The table we put together listed the density of states near the Fermi level, Fermi velocity, degree of spin polarisation near the Fermi level and maximum atomic spin moment of 8 crystals of three elements, all calculated with AM05 in SIESTA 5.4.2. The geometries came from an earlier relaxation with PBE.

```
crystal     structure  DOS within 0.2 eV of the Fermi level (states/eV per atom)  mean Fermi velocity (×10⁵ m/s)  degree of spin polarisation (%)  max. spin moment of an atom (μB)
FeCoPt2         I-4m2                                                        0.9                            2.78                               57                               2.9
Al2CoCu        P4/mmm                                                        0.5                            4.52                                3                               0.2
VPtSi    half-Heusler                                                        0.9                            1.47                               97                               1.1
MnRh2Ge       Heusler                                                        0.5                            3.68                                8                               3.8
Fe2CoNi        P4/mmm                                                        1.2                            2.37                               74                               2.7
MnCo2Ge       Heusler                                                        0.3                            4.89                               92                               3.1
Fe2CoNi          P2/m                                                        1.0                            2.52                               68                               2.6
FeCoNi2         I-4m2                                                        1.1                            2.46                               68                               2.6
```

For Fermi velocity, the range ran from 1.47 ×10⁵ m/s for VPtSi up to 4.89 ×10⁵ m/s for MnCo2Ge. As a tendency rather than a strict rule, the crystals with the higher densities of states near the Fermi level had the lower Fermi velocities. An exception we marked was FeCoNi2. Its density of states near the Fermi level of 1.1 states/eV per atom was higher than the 0.9 states/eV per atom of VPtSi, but its Fermi velocity of 2.46 ×10⁵ m/s came out higher than the 1.47 ×10⁵ m/s of VPtSi.